The table reports minimum direct gap and effective electron mass for 14 crystals that contain nitrogen. These values were not measured but calculated, with PBE in Quantum ESPRESSO 7.5.

| crystal | minimum direct gap (eV) | electron mass (mₑ) |
|---|---|---|
| Si2CN4 (Aea2) | 4.416 | 1.052 |
| Al7GaN8 (P3m1) | 3.366 | 0.308 |
| Al5InN6 (R3) | 2.808 | 0.267 |
| YAl3Ga2N6 (P3m1) | 2.234 | 0.237 |
| AlGa7N8 (Cm) | 2.018 | 0.181 |
| ZrTi5N4O6 (Cm) | 1.724 | 1.240 |
| Sc3AlInN5 (R3m) | 1.668 | 0.483 |
| Sc3AlB2N6 (Cm) | 1.651 | 1.834 |
| Sc3AlGaN5 (R3m) | 1.571 | 0.404 |
| Al5InN6 (P3m1) | 1.463 | 0.354 |
| Sc5Ga2N7 (R-3m) | 1.375 | 0.390 |
| Zr3Ge3N8 (Imm2) | 1.109 | 0.257 |
| LuSbN2F2 (P-4m2) | 0.485 | 0.256 |
| Sc4Al2GaN7 (I4mm) | 0.353 | 0.243 |

The largest effective electron mass in the table is found for Sc3AlB2N6 (1.834 mₑ), and the smallest effective electron mass for AlGa7N8 (0.181 mₑ). The effective electron mass and the minimum direct gap do not appear to be related in any systematic way here. When the table is divided into the 6 crystals that contain gallium and the others, mean effective electron masses of 0.294 mₑ and 0.718 mₑ are found, respectively.